Table of minimum direct gaps for crystals of four elements

The following table holds calculated minimum direct gaps for 7 crystals of four elements. The calculations used r2SCAN+D4 and were run in VASP. Before these calculations, the structures were relaxed with HSE06. Only the mean atomic mass comes from the formula. It is not an outcome of the calculations.

```
crystal,structure,mean atomic mass (u),minimum direct gap (eV)
Li2Al2SeS3,C2,30.37,3.834
Mg2CdSeS2,Cmc2_1,50.69,2.934
Al2Au2SeS3,C2,77.88,2.020
AlGa4P4N,R3m,44.38,0.565
Al4GaAsP4,Cm,37.65,2.198
Al2Cu2SeS3,C2,44.53,2.011
Al2Ag2SeS3,C2,55.61,2.288
```

Of the crystals in the table, Li2Al2SeS3 has the largest minimum direct gap, 3.834 eV, and AlGa4P4N the smallest minimum direct gap, 0.565 eV. Knowing the minimum direct gap of a crystal here says little about its mean atomic mass.